## Band gap, volume per atom and density for a set of crystals that contain hydrogen

Calculations with PBE in SIESTA 5.4.2 provided the band gap, volume per atom and density of 13 crystals that contain hydrogen, which are summarized in the table below. Only the mean atomic mass is not a calculated quantity here. It is fixed by the formula.

```json
[
  {"crystal": "MoH2 (fluorite)", "mean atomic mass (u)": 33, "band gap (eV)": 0.00, "volume per atom (Å³)": 7.17, "density (g/cm³)": 7.6},
  {"crystal": "AlHO2 (Pmn2_1)", "mean atomic mass (u)": 15, "band gap (eV)": 5.75, "volume per atom (Å³)": 7.20, "density (g/cm³)": 3.5},
  {"crystal": "InH3O3 (P6_3/m)", "mean atomic mass (u)": 24, "band gap (eV)": 2.37, "volume per atom (Å³)": 9.66, "density (g/cm³)": 4.1},
  {"crystal": "MgH2 (rutile)", "mean atomic mass (u)": 9, "band gap (eV)": 3.66, "volume per atom (Å³)": 10.35, "density (g/cm³)": 1.4},
  {"crystal": "BaCaFeH6 (F-43m)", "mean atomic mass (u)": 27, "band gap (eV)": 1.18, "volume per atom (Å³)": 11.84, "density (g/cm³)": 3.7},
  {"crystal": "BaV2Cu3H2O10 (C2/m)", "mean atomic mass (u)": 33, "band gap (eV)": 0.00, "volume per atom (Å³)": 12.01, "density (g/cm³)": 4.5},
  {"crystal": "KNbH3 (cubic perovskite)", "mean atomic mass (u)": 27, "band gap (eV)": 0.00, "volume per atom (Å³)": 12.71, "density (g/cm³)": 3.5},
  {"crystal": "Na4HF3 (Pm-3m)", "mean atomic mass (u)": 19, "band gap (eV)": 5.14, "volume per atom (Å³)": 13.32, "density (g/cm³)": 2.3},
  {"crystal": "LaH2 (fluorite)", "mean atomic mass (u)": 47, "band gap (eV)": 0.00, "volume per atom (Å³)": 15.14, "density (g/cm³)": 5.2},
  {"crystal": "LaH2F (P6/mmm)", "mean atomic mass (u)": 40, "band gap (eV)": 2.37, "volume per atom (Å³)": 17.66, "density (g/cm³)": 3.8},
  {"crystal": "CsNaH2O2 (Pm)", "mean atomic mass (u)": 32, "band gap (eV)": 2.38, "volume per atom (Å³)": 19.01, "density (g/cm³)": 2.8},
  {"crystal": "K2HBr (P4/mmm)", "mean atomic mass (u)": 40, "band gap (eV)": 3.20, "volume per atom (Å³)": 32.99, "density (g/cm³)": 2.0},
  {"crystal": "Ca3H2I4 (I4/mmm)", "mean atomic mass (u)": 70, "band gap (eV)": 2.62, "volume per atom (Å³)": 39.89, "density (g/cm³)": 2.9}
]
```

When the crystals are compared pairwise, the one with the higher density mostly has the smaller band gap. Against this trend, InH3O3 has a higher density than KNbH3 (4.1 g/cm³ versus 3.5 g/cm³), and still the band gap of InH3O3 is larger: 2.37 eV against 0.00 eV. The comparison of AlHO2 with K2HBr also runs against the tendency. Although the density of AlHO2 is higher (3.5 g/cm³ against 2.0 g/cm³), its band gap of 5.75 eV is larger than the 3.20 eV found for K2HBr. It should be kept in mind that these calculations do not establish whether each crystal can actually be made. Some are known only as computed structures.